The gap between filled and empty levels and defect formation energy given here for 8 point defects in crystals that contain tellurium were obtained by calculation, with PBEsol as the method and GPAW 26.7.0 as the code.

| crystal | crystal structure | defect | gap between filled and empty levels (eV) | defect formation energy (eV) |
|---|---|---|---|---|
| PbTe | rock salt | Li interstitial, cell of 33 atoms | 0.00 | −0.3 |
| Ge2Sb2Te5 | Cm | Ge vacancy (site 1 of 2), cell of 35 atoms | 0.00 | 0.8 |
| SnPbTe2 | P4/nmm | Pb vacancy, cell of 31 atoms | 0.00 | 1.4 |
| InTe | I4/mcm | In vacancy (4-fold site), cell of 31 atoms | 0.00 | 1.6 |
| SnTe | R-3m | Sn-on-Te antisite, +0.75% biaxial strain in the (0001) plane, cell of 32 atoms | 0.00 | 1.8 |
| HfWTe3S | – | W vacancy, sheet, cell of 35 atoms | 0.00 | 2.2 |
| Pt2TeSe3 | – | Pt vacancy (next to 3 Se and 3 Te), sheet, cell of 23 atoms | 0.00 | 2.3 |
| ReTeS | F-43m | Re interstitial, cell of 25 atoms | 0.00 | 4.3 |

Of the crystals in the table, the Re interstitial in ReTeS has the highest defect formation energy, at 4.3 eV, and the Li interstitial in PbTe the lowest defect formation energy, at −0.3 eV. No clear connection between the defect formation energy and the gap between filled and empty levels can be seen in these results. The workflow considers neutral defects only, with energies for atoms taken from or given to the pure elements.